The table below lists the Poisson's ratio, elastic constant C13, mean nearest-neighbour distance and longitudinal speed of sound of 12 crystals that contain carbon, calculated with r2SCAN in the unnamed plane-wave code.

```
crystal,Poisson's ratio,C13 (GPa),mean nearest-neighbour distance (Å),longitudinal speed of sound (km/s)
Gd2C (R-3m),0.2702,19,2.497,3.346
GePb2C (P-4m2),0.3461,47,2.469,3.197
Lu2C (R-3m),0.2606,24,2.404,3.752
Nb4Ru2CN (P-3m1),0.3555,170,2.315,6.338
ThIn4C4 (I4/m),0.3232,53,2.281,4.821
Zr2TaC2N (P-3m1),0.2186,169,2.280,7.554
Zr2NbCN2 (P3m1),0.2347,175,2.255,8.219
Si2Ge3C (I-4m2),0.2058,63,2.238,6.747
Ta3NbC4 (P4/mmm),0.2301,128,2.223,7.006
TiTaNb2C4 (I-4m2),0.2071,125,2.198,8.332
TaNbMoC2 (R3m),0.2779,202,2.159,6.761
Ti2NbCN2 (P3m1),0.2293,181,2.134,9.396
```

The crystals Nb4Ru2CN and Si2Ge3C mark the two ends of the range in Poisson's ratio, with 0.3555 and 0.2058, respectively. As a rule, though not without exceptions, a higher longitudinal speed of sound is accompanied by a lower Poisson's ratio.

Against this tendency, Zr2NbCN2 has a higher longitudinal speed of sound than Si2Ge3C (8.219 km/s and 6.747 km/s) but a higher Poisson's ratio (0.2347 and 0.2058). A similar longitudinal speed of sound does not imply a similar Poisson's ratio. For Si2Ge3C and TaNbMoC2, the longitudinal speed of sound is 6.747 km/s and 6.761 km/s, respectively, while the Poisson's ratio is 0.2058 and 0.2779. Whether all of these crystals can actually be made is not addressed by calculations of this kind. Several exist only on paper.